# Values of distance to the site's neighbours, maximum gap near the Fermi level and change in volume per atom in a set of point defects in crystals that contain phosphorus

We calculated the distance to the site's neighbours, maximum gap near the Fermi level and change in volume per atom of 6 point defects in crystals that contain phosphorus with rev-vdW-DF2, using Quantum ESPRESSO, and list them in the following table.

| crystal | crystal structure | defect | mean distance to neighbours (Å) | max. gap near the Fermi level (eV) | change in volume (%) |
|---|---|---|---|---|---|
| BP | P-6m2 | O-doped, cell of 36 atoms | 1.60 | 0.6 | -3.06 |
| CdHgPCl | Pmm2 | 25% Te | 2.87 | 0.3 | -1.14 |
| GePbPBr | Pmn2_1 | 12.5% Al | 2.40 | 0.3 | -0.51 |
| SnPS3 | R-3 | Tl-doped, cell of 30 atoms | 3.23 | 1.2 | -0.27 |
| BPS4 | I222 | 25% Ge, +2.4% biaxial strain in the (001) plane | 2.23 | 1.8 | 0.33 |
| ZnPS3 | C2/m | Se-doped, cell of 30 atoms | 2.20 | 1.8 | 0.99 |

Crystals with a larger change in volume per atom tend to have a larger maximum gap near the Fermi level as well. Exceptions exist. One is GePbPBr with 12.5% Al, whose change in volume per atom of -0.51 % is larger than the -3.06 % of O-doped BP, while its maximum gap near the Fermi level of 0.3 eV is smaller than the 0.6 eV of O-doped BP. The 3 crystals that contain sulfur have a mean maximum gap near the Fermi level of 1.6 eV, the others one of 0.4 eV.